The table below lists work function and density of states near the Fermi level for 13 films that contain germanium. All values were calculated at the PW91 level with SIESTA 5.4.2. The input structures were relaxed with PBE prior to this work.

<table>
<tr><th>crystal</th><th>crystal structure</th><th>film</th><th>work function (eV)</th><th>DOS within 0.2 eV of the Fermi level (states/eV per atom)</th></tr>
<tr><td>Si2Ge3C3(11-20)</td><td>P3m1</td><td>8.2 Å</td><td>4.576</td><td>0.25</td></tr>
<tr><td>SiGe4C3(11-20)</td><td>P3m1</td><td>5.0 Å</td><td>4.495</td><td>0.27</td></tr>
<tr><td>WSiGe(010)</td><td>Cmcm</td><td>4.0 Å</td><td>4.325</td><td>0.40</td></tr>
<tr><td>WMoSi3Ge(110)</td><td>P4mm</td><td>9.2 Å</td><td>4.195</td><td>0.51</td></tr>
<tr><td>Si2GeC(11-20)</td><td>R3m</td><td>7.1 Å</td><td>4.572</td><td>0.20</td></tr>
<tr><td>Zr2SiGe(010)</td><td>P2_1/m</td><td>3.9 Å</td><td>3.646</td><td>0.70</td></tr>
<tr><td>RhGe(001)</td><td>Pnma</td><td>9.7 Å</td><td>4.370</td><td>0.56</td></tr>
<tr><td>NiPdGe2(100)</td><td>Pmn2_1</td><td>7.1 Å</td><td>4.394</td><td>0.47</td></tr>
<tr><td>W3Si4Ge2(010)</td><td>C2/m</td><td>9.2 Å</td><td>4.321</td><td>0.56</td></tr>
<tr><td>Ni2SiGe(010)</td><td>P2_1/m</td><td>6.8 Å</td><td>4.429</td><td>0.44</td></tr>
<tr><td>TiSiGe(001)</td><td>C2/c</td><td>6.5 Å</td><td>3.779</td><td>0.99</td></tr>
<tr><td>GePb2(100)</td><td>I-4m2</td><td>7.0 Å</td><td>3.919</td><td>0.26</td></tr>
<tr><td>ZrPtGe2(100)</td><td>Pmn2_1</td><td>8.2 Å</td><td>3.957</td><td>0.52</td></tr>
</table>

A larger work function mostly goes with a lower density of states near the Fermi level in this set. The tendency does not hold for RhGe(001) compared with GePb2(100). With a larger work function (4.370 eV, against 3.919 eV for GePb2(100)), RhGe(001) has a higher density of states near the Fermi level, 0.56 states/eV per atom against 0.26 states/eV per atom. In this table the work function is largest for Si2Ge3C3(11-20) and smallest for Zr2SiGe(010), with values of 4.576 eV and 3.646 eV. The 3 crystals that contain carbon have a mean work function of 4.548 eV. For the others the mean is 4.133 eV.